Surface energy and mean nearest-neighbour distance of films that contain platinum

Here are 8 films that contain platinum. Their surface energy and mean nearest-neighbour distance were calculated with PET-OMat-S in UPET.

| crystal | crystal structure | film | surface energy (J/m²) | mean nearest-neighbour distance (Å) |
|---|---|---|---|---|
| PdPt3Bi8(0001) | R-3 | 3.9 Å | 0.34 | 2.947 |
| SrIn2Pt(001) | Cmcm | 12.0 Å | 0.74 | 2.884 |
| TiPtGe2(010) | Pmc2_1 | 12.9 Å | 1.22 | 2.556 |
| PdPtSi2(010) | P2_1/m | 5.4 Å | 1.29 | 2.410 |
| Al3NiPt(11-20) | P3m1 | 4.1 Å | 1.43 | 2.479 |
| Al4Ni3Pt(110) | P4/mmm | 4.1 Å | 1.47 | 2.480 |
| Co2PtSi6(001) | Immm | 11.4 Å | 1.63 | 2.315 |
| Ni2Pd3PtSi3(010) | Amm2 | 21.1 Å | 1.75 | 2.367 |

A higher surface energy usually goes with a smaller mean nearest-neighbour distance. One exception is Al4Ni3Pt(110). Its surface energy is higher than that of PdPtSi2(010) (1.47 J/m² vs 1.29 J/m²), but its mean nearest-neighbour distance is larger (2.480 Å vs 2.410 Å). PdPt3Bi8(0001) has the largest mean nearest-neighbour distance (2.947 Å), Co2PtSi6(001) the smallest (2.315 Å).